For this part of the report, 7 crystals of space group P4/mmm that contain nitrogen were calculated with optB88-vdW in CP2K, and their mean nearest-neighbour distance and density are given in the table. The mean atomic mass followed from the formula and was therefore not one of the calculated results.

| crystal | mean atomic mass (u) | mean nearest-neighbour distance (Å) | density (g/cm³) |
|---|---|---|---|
| GaAlN2 | 31 | 2.091 | 5.649 |
| HfWCN | 97 | 2.187 | 14.502 |
| HfTiCN | 63 | 2.210 | 9.559 |
| Nb2CN | 53 | 2.237 | 7.847 |
| ZrNbN2 | 53 | 2.255 | 7.678 |
| Sc2CN | 29 | 2.293 | 3.986 |
| LaLuN2 | 85 | 2.534 | 8.697 |

The largest mean nearest-neighbour distance in the table was found for LaLuN2, at 2.534 Å, while the smallest mean nearest-neighbour distance was that of GaAlN2, at 2.091 Å. No clear relation between density and mean nearest-neighbour distance could be seen in this table.